Lattice parameter c, density and volume per atom for a set of crystals of the WC type that contain phosphorus: calculated values

Calculations with SevenNet-l3i5 in SevenNet 0.13.0 were carried out for 6 crystals of the WC type that contain phosphorus. The table gives the resulting lattice parameter c, density and volume per atom. The mean atomic mass is obtained from the composition and does not depend on the calculations.

| crystal | c (Å) | density (g/cm³) | volume per atom (Å³) | mean atomic mass (u) |
|---|---|---|---|---|
| InP | 3.45 | 5.5 | 22.2 | 73 |
| GaP | 3.22 | 4.8 | 17.3 | 50 |
| AlP | 3.17 | 2.9 | 16.7 | 29 |
| TaP | 3.34 | 11.0 | 16.0 | 106 |
| WP | 3.19 | 12.3 | 14.5 | 107 |
| BP | 2.54 | 3.2 | 10.9 | 21 |

The highest density in the table belongs to WP (12.3 g/cm³), the lowest to AlP (2.9 g/cm³). There is a general tendency for the mean atomic mass to be higher in crystals with a higher density. One departure from the trend concerns BP and AlP. With a density of 3.2 g/cm³, BP lies above AlP at 2.9 g/cm³, but its mean atomic mass, 21 u, is lower than that of AlP, 29 u. Although the atoms of AlP are heavier, it is the less dense of the two because they occupy more space, with a volume per atom of 16.7 Å³ against 10.9 Å³ for BP. Descending one group of the periodic table gives the series BP 3.2 g/cm³, AlP 2.9 g/cm³, GaP 4.8 g/cm³, InP 5.5 g/cm³, along which the density does not vary monotonically.